Debye temperature and maximum zone-centre phonon frequency without LO shift of crystals of space group Cm

I calculated the Debye temperature and maximum zone-centre phonon frequency without LO shift of 19 crystals of space group Cm with PET-MAD-S 1.6. The program used was UPET. The results are collected in the table. The mean atomic mass depends only on the chemical formula. It is therefore not a calculated property.

```
crystal         elastic Debye temperature (K)  mean atomic mass (u)  max. phonon at Γ, no LO shift (cm⁻¹)
TaNb3Sb2As2                             356.7                 106.6                                 265.5
TaW3C2N2                                520.3                  98.1                                 587.3
Al2CdSnSb4                              216.9                  96.5                                 313.0
In5SbAs3P                               231.2                  95.2                                 302.9
Mg2Cd3Te4S                              175.8                  92.8                                 286.6
In4SbAsP2                               238.8                  89.7                                 304.0
Al2GaIn3Sb3As3                          242.4                  88.2                                 306.9
Hf2Pt2SeS7                              227.2                  87.5                                 336.4
VWN                                     424.2                  82.9                                 680.1
Ge3TeSeS                                218.0                  76.1                                 244.5
In8AsP7                                 275.2                  75.6                                 326.3
Ga5SbAs3P                               322.5                  72.6                                 336.2
GaInAsN                                 321.8                  68.4                                 573.9
TiWCN                                   534.6                  64.4                                 692.9
Y2GaIn3N6                               359.2                  56.3                                 618.8
Al5SbAs3P                               376.8                  51.2                                 401.6
Al5InAs3P3                              396.7                  47.3                                 430.0
Y3ScGa2N6                               410.3                  44.6                                 725.6
CaMg2CdS4                               258.3                  41.2                                 338.8
```

The Debye temperature and the maximum zone-centre phonon frequency without LO shift seem to rise together. There may be exceptions to this. Comparing TaNb3Sb2As2 and Hf2Pt2SeS7 shows an exception. The Debye temperature is higher for TaNb3Sb2As2 (356.7 K) than for Hf2Pt2SeS7 (227.2 K). The maximum zone-centre phonon frequency without LO shift, however, is lower for TaNb3Sb2As2 (265.5 cm⁻¹) than for Hf2Pt2SeS7 (336.4 cm⁻¹). Of the crystals in the table, 3 contain tungsten. Their mean Debye temperature is 493.0 K. The mean Debye temperature of all others is 289.2 K.